The defect formation energy, maximum shift of a host atom and outward shift of the neighbours tabulated here were calculated for 20 point defects in crystals that contain tin. The calculations used SevenNet-l3i5 and were run in SevenNet 0.13.0.

```
crystal     crystal structure                                               defect  defect formation energy (eV)  max. shift of a host atom (Å)  mean outward shift of neighbours (Å)
InAg6Sn                P4/mmm                         In vacancy, cell of 31 atoms                           0.8                            0.1                                 -0.05
Si4GeSn                  Imm2                  Sn-on-Ge antisite, cell of 30 atoms                           0.5                            0.1                                  0.14
Si4SnC5                    Cm           Si vacancy (site 4 of 4), cell of 29 atoms                           7.0                            0.3                                  0.21
BaAg2SnSe4               I222                  Ag-on-Sn antisite, cell of 32 atoms                           2.1                            0.2                                  0.06
Al4SnO8                  C2/m           O vacancy (next to 4 Al), cell of 38 atoms                           7.2                            0.3                                 -0.04
SnO2                 P4_2/mnm                         Sn vacancy, cell of 23 atoms                          11.8                            0.1                                  0.10
TiSnO4                 Pmn2_1                         Sn vacancy, cell of 23 atoms                          10.6                            0.3                                  0.14
Ca2Ge2Sn               P4/mbm                         Ca vacancy, cell of 29 atoms                           2.2                            0.1                                 -0.02
GeSn                 wurtzite                  Ge-on-Sn antisite, cell of 36 atoms                           0.1                            0.1                                 -0.14
Si4Sn                      Cm           Sn vacancy (site 1 of 2), cell of 29 atoms                           2.2                            0.6                                 -0.45
Sc3SnC                  Pm-3m                         Sn vacancy, cell of 34 atoms                           2.6                            0.0                                  0.04
Si3Ge5Sn2                  Cm    Ge-on-Si antisite (site 2 of 3), cell of 30 atoms                          -0.1                            0.1                                  0.06
La4InGe4Sn               P4/m                  Sn-on-Ge antisite, cell of 30 atoms                           0.3                            0.1                                  0.08
Zr2Sn2SeS7                 Cm  Zr vacancy (next to 5 S and 1 Se), cell of 23 atoms                           5.9                            1.0                                 -0.20
Ge3SnSe3S                 R3m                         Sn vacancy, cell of 31 atoms                           0.4                            0.5                                  0.06
TiSnPb2O6                 R3m    Sn-on-Pb antisite (site 1 of 2), cell of 30 atoms                           0.4                            0.1                                 -0.05
SiGeSn2                   R3m                  Sn-on-Si antisite, cell of 28 atoms                           0.0                            0.2                                  0.18
Cu2ZnSnS4               I-42m                         Zn vacancy, cell of 31 atoms                           2.1                            0.1                                 -0.09
AgPd2Sn2                 P3m1                  Pd-on-Ag antisite, cell of 30 atoms                          -0.5                            0.1                                 -0.04
Si2Ge3SnN8                 C2                  Ge-on-Si antisite, cell of 28 atoms                           2.4                            0.1                                  0.09
```

The defect formation energy and the outward shift of the neighbours do not appear to be related in any consistent way here. The outward shift of the neighbours ranges from -0.45 Å for the Sn vacancy in Si4Sn up to 0.21 Å for the Si vacancy in Si4SnC5.

Defect energies are given for neutral defects, with atoms exchanged with the pure elements.